For 7 crystals of three elements, the minimum direct gap, shear modulus and mean nearest-neighbour distance were calculated with r2SCAN+SOC, using the unnamed plane-wave code, and the results are collected in the following table. The mean atomic mass is not a result of the calculations but follows directly from the chemical formula.

```
crystal,mean atomic mass (u),minimum direct gap (eV),shear modulus (GPa),mean nearest-neighbour distance (Å)
Ga3In2As5 (C2),81.3,0.4,38.74,2.493
Cs2SnBr6 (Fm-3m),96.0,1.7,6.34,2.910
Sr3BiN (Pm-3m),97.2,0.4,39.73,2.827
GaIn3N4 (Pm),58.8,0.3,65.67,2.052
ZnHg2Te3 (C2),141.6,1.2,13.15,2.680
Cs2SnCl6 (Fm-3m),66.4,3.2,6.50,2.734
AlIn3N4 (Pm),53.4,0.7,68.67,2.021
```

Crystals with a higher shear modulus are generally found to have a smaller mean nearest-neighbour distance, although the trend is not followed in every case. Exceptions do occur. For Sr3BiN, a shear modulus of 39.73 GPa is found together with a mean nearest-neighbour distance of 2.827 Å, and for ZnHg2Te3, a shear modulus of 13.15 GPa together with a mean nearest-neighbour distance of 2.680 Å. Thus Sr3BiN has the higher shear modulus, but its mean nearest-neighbour distance is larger. Of the crystals listed, AlIn3N4 has the highest shear modulus (68.67 GPa), while Cs2SnBr6 has the lowest shear modulus (6.34 GPa).